For 10 crystals that contain carbon, the Debye temperature and c-axis Drude plasma energy were calculated with r2SCAN, using the unnamed code, and the results are collected in the following table.

<table>
<tr><th>crystal</th><th>elastic Debye temperature (K)</th><th>c-axis Drude plasma energy (eV)</th></tr>
<tr><td>TaNbC (P3m1)</td><td>468.8</td><td>3.62</td></tr>
<tr><td>TiMoC (I4_1md)</td><td>473.4</td><td>2.47</td></tr>
<tr><td>Ti2AsC (R-3m)</td><td>548.6</td><td>1.67</td></tr>
<tr><td>Zr2BC (P-3m1)</td><td>580.9</td><td>6.56</td></tr>
<tr><td>Hf2TiCN2 (P-3m1)</td><td>609.9</td><td>5.60</td></tr>
<tr><td>Mo2SiC (P-6m2)</td><td>638.2</td><td>4.80</td></tr>
<tr><td>VMoC (P3m1)</td><td>655.2</td><td>5.77</td></tr>
<tr><td>HfTiC2 (P4/mmm)</td><td>666.4</td><td>3.75</td></tr>
<tr><td>TaNb2C3 (P-3m1)</td><td>692.5</td><td>7.06</td></tr>
<tr><td>TiNbC2 (P4/mmm)</td><td>872.0</td><td>6.14</td></tr>
</table>

In general, a higher c-axis Drude plasma energy goes together with a higher Debye temperature. Not every pair follows this pattern. For Zr2BC the c-axis Drude plasma energy is 6.56 eV and for HfTiC2 it is 3.75 eV, so Zr2BC has the higher c-axis Drude plasma energy, yet the Debye temperature of Zr2BC, 580.9 K, is lower than the 666.4 K of HfTiC2. The c-axis Drude plasma energy ranges from 1.67 eV for Ti2AsC to 7.06 eV for TaNb2C3.